## Calculation of minimum direct gaps for crystals of space group C2 that contain sulfur

Below, 11 crystals of space group C2 that contain sulfur are listed together with their minimum direct gaps, which were obtained from mBJ calculations in VASP 6.6.1. All calculations were performed on structures previously relaxed with r2SCAN. The values of mean atomic mass were obtained from the formula, not from the calculations.

```
crystal       minimum direct gap (eV)  mean atomic mass (u)
AlInHgTe2S2                       1.6                  94.5
AlInCdTe2S2                       2.0                  81.9
Sn2TeS3                           2.1                  76.9
ZnAlInTe2S2                       1.8                  75.2
CaAlInTe2S2                       3.0                  71.6
MgAlInTe2S2                       2.3                  69.3
LaTa2AlS8                         1.5                  65.4
TiSn3Se2S6                        0.9                  62.9
AlGaCu2Se2S2                      1.7                  55.7
Al2Cu2TeS3                        1.9                  50.6
Cu2B2SeS3                         2.1                  40.5
```

For CaAlInTe2S2 a minimum direct gap of 3.0 eV was obtained, the largest in the set, and for TiSn3Se2S6 one of 0.9 eV, the smallest. The values show no evident connection between the minimum direct gap and the mean atomic mass. For the 7 entries that contain tellurium, the mean minimum direct gap comes to 2.1 eV. The other entries give a mean of 1.6 eV.